**Crystals of space group P4/mmm and their volume per atom and density of states near the Fermi level**

What we had here were 14 crystals of space group P4/mmm, and for each of them we calculated the volume per atom and density of states near the Fermi level with LDA, using SIESTA.

| crystal | volume per atom (Å³) | DOS within 0.2 eV of the Fermi level (states/eV per atom) |
|---|---|---|
| BaNaNb2O6 | 12.70 | 0.2 |
| ZnPd | 13.17 | 0.2 |
| ZnCdPt2 | 14.90 | 0.2 |
| Al3Rh2Ru | 12.90 | 0.3 |
| NbAlRu2 | 14.15 | 0.3 |
| NbFePb2O6 | 12.02 | 0.3 |
| Al4CuPt | 16.46 | 0.4 |
| InAu2Pd | 16.71 | 0.4 |
| BaSn2PbSe6 | 28.78 | 0.4 |
| Al4Ni2AgRh | 12.76 | 0.4 |
| CrMoO6 | 12.44 | 0.5 |
| Fe2CoPd | 11.61 | 1.0 |
| MnFe2Co | 9.71 | 1.5 |
| Pt3Rh | 14.38 | 1.9 |

The volumes per atom and densities of states near the Fermi level in the table did not line up in any clear way. Of all the crystals, BaSn2PbSe6 had the largest volume per atom, 28.78 Å³, and MnFe2Co had the smallest volume per atom, 9.71 Å³. The volume per atom alone did not settle the density of states near the Fermi level. NbAlRu2 at 14.15 Å³ and Pt3Rh at 14.38 Å³ were close in volume per atom, yet their densities of states near the Fermi level were 0.3 states/eV per atom and 1.9 states/eV per atom.